## Crystals that contain sulfur: Poisson's ratio, Debye temperature and longitudinal speed of sound

In the following table, 7 crystals that contain sulfur are compared by their Poisson's ratio, Debye temperature and longitudinal speed of sound. These values come from calculations with revPBE in SIESTA. The mean atomic mass does not come from the calculations, since it is fixed by the chemical formula.

| crystal | structure | Poisson's ratio | elastic Debye temperature (K) | longitudinal speed of sound (km/s) | mean atomic mass (u) |
|---|---|---|---|---|---|
| CaCdSeS | Pmm2 | 0.40 | 163.73 | 3.8 | 66 |
| HgS | rock salt | 0.37 | 192.22 | 3.5 | 116 |
| CdHgSeS | Pmm2 | 0.36 | 163.61 | 3.2 | 106 |
| MgCdSeS | Pmm2 | 0.34 | 232.93 | 4.2 | 62 |
| NbSF2 | P4/mmm | 0.31 | 443.64 | 6.9 | 41 |
| Co2NiS4 | C2/m | 0.29 | 407.29 | 5.6 | 44 |
| Pb2SeS | P3m1 | 0.23 | 170.91 | 2.7 | 131 |

Crystals with a higher longitudinal speed of sound mostly have a higher Debye temperature as well, although this is a tendency and not a strict rule. CaCdSeS and HgS go against this tendency. CaCdSeS has the higher longitudinal speed of sound of the two (3.8 km/s against 3.5 km/s), but its Debye temperature (163.73 K) is lower than that of HgS (192.22 K).